Crystals with the zinc-blende structure: lattice parameter a and density

I run PBE+rVV10 calculations in VASP 6.6.1 for 6 crystals with the zinc-blende structure, and the table shows the resulting lattice parameter a and density. The column with the mean atomic mass needs no calculation beyond the formula.

```
crystal  a (Å)  mean atomic mass (u)  density (g/cm³)
ZnSe     5.708                    72             5.16
GaSb     6.181                    96             5.39
BeTe     5.646                    68             5.04
InAs     6.156                    95             5.40
HgS      5.961                   116             7.30
GaAs     5.723                    72             5.13
```

As a rule, though not a strict one, a crystal with a higher density also has a higher mean atomic mass. Against this tendency, InAs has a higher density than GaSb (5.40 g/cm³ against 5.39 g/cm³) and yet a lower mean atomic mass (95 u against 96 u). The density ranges from 5.04 g/cm³ for BeTe up to 7.30 g/cm³ for HgS.